The table lists the formation energy and mean nearest-neighbour distance of 14 crystals of space group Amm2, calculated with r2SCAN in VASP 6.6.1. The mean atomic mass was not calculated with the method above. It follows from the chemical formula.

| crystal | formation energy (eV/atom) | mean nearest-neighbour distance (Å) | mean atomic mass (u) |
|---|---|---|---|
| GePb4C3 | 1.226 | 2.367 | 117.18 |
| Si3Ge2SnC2 | 0.406 | 2.074 | 46.53 |
| Pb4Bi2PN | 0.272 | 2.792 | 161.47 |
| Ti3Al2Ni2Cu3 | -0.220 | 2.587 | 50.56 |
| TiTaAl4 | -0.386 | 2.716 | 56.12 |
| Cd2Hg2TeSeS2 | -0.436 | 2.619 | 112.09 |
| Al3NiCuPt | -0.665 | 2.525 | 66.38 |
| AlAgS2 | -0.746 | 2.302 | 49.74 |
| Ta3W2N5 | -0.881 | 2.211 | 98.06 |
| ZrHf3N2 | -1.418 | 2.229 | 109.12 |
| ZnSnO3 | -1.483 | 1.968 | 46.42 |
| ZnSiO3 | -2.407 | 1.699 | 28.29 |
| Sr2HfTiO6 | -3.596 | 2.091 | 49.76 |
| Zr3HfO8 | -3.801 | 2.068 | 48.35 |

Pb4Bi2PN has the largest mean nearest-neighbour distance in the table, 2.792 Å, and ZnSiO3 has the smallest, 1.699 Å. The mean nearest-neighbour distance and the mean atomic mass tend to rise together: a larger mean nearest-neighbour distance usually goes with a higher mean atomic mass. An exception is Ti3Al2Ni2Cu3, whose mean nearest-neighbour distance of 2.587 Å is larger than that of ZrHf3N2 (2.229 Å), while its mean atomic mass, 50.56 u, is lower than that of ZrHf3N2, 109.12 u. TiTaAl4 and GePb4C3 form another exception: TiTaAl4 has the larger mean nearest-neighbour distance (2.716 Å against 2.367 Å), but its mean atomic mass of 56.12 u is lower than the 117.18 u of GePb4C3. A similar mean nearest-neighbour distance does not mean a similar mean atomic mass here: Ti3Al2Ni2Cu3 and Cd2Hg2TeSeS2 have 2.587 Å and 2.619 Å, but 50.56 u and 112.09 u.